# Table of surface energy and ionisation energy: films that contain tellurium

We calculated surface energy and ionisation energy for 10 films that contain tellurium with LDA, running GPAW 26.7.0. The values follow.

| crystal | crystal structure | film | surface energy (J/m²) | ionisation energy (eV) |
|---|---|---|---|---|
| CdHgTeSe(11-20) | P3m1 | 8.8 Å | 0.266 | 5.59 |
| ZnTe(110) | zinc blende | 4.2 Å | 0.374 | 5.47 |
| CdTe(10-10) | wurtzite | 7.9 Å | 0.312 | 5.42 |
| ZnCd2Te2Se(010) | Imm2 | 4.3 Å | 0.355 | 5.35 |
| ScIn3Te4(100) | I-42m | 8.3 Å | 0.248 | 5.27 |
| InCuTe2(110) | I-42d | 6.5 Å | 0.446 | 4.98 |
| PbTe(110) | rock salt | 9.0 Å | 0.397 | 4.88 |
| Ga2GeTe(11-20) | R3m | 8.3 Å | 0.604 | 4.85 |
| Ge5Te4S(010) | Cm | 8.1 Å | 0.411 | 4.85 |
| Bi2TeO2(100) | I4/mmm | 7.9 Å | 0.645 | 4.48 |

Ionisation energy and surface energy tend to move in opposite directions in this table. The tendency fails for ZnTe(110) and ScIn3Te4(100): ionisation energy 5.47 eV against 5.27 eV, surface energy 0.374 J/m² against 0.248 J/m². The crystal with the higher ionisation energy, ZnTe(110), has the higher surface energy. For the 3 crystals that contain cadmium, the ionisation energy averages 5.45 eV. The remaining crystals average 4.97 eV. At the ends of the ionisation energy range stand Bi2TeO2(100), with 4.48 eV, and CdHgTeSe(11-20), with 5.59 eV.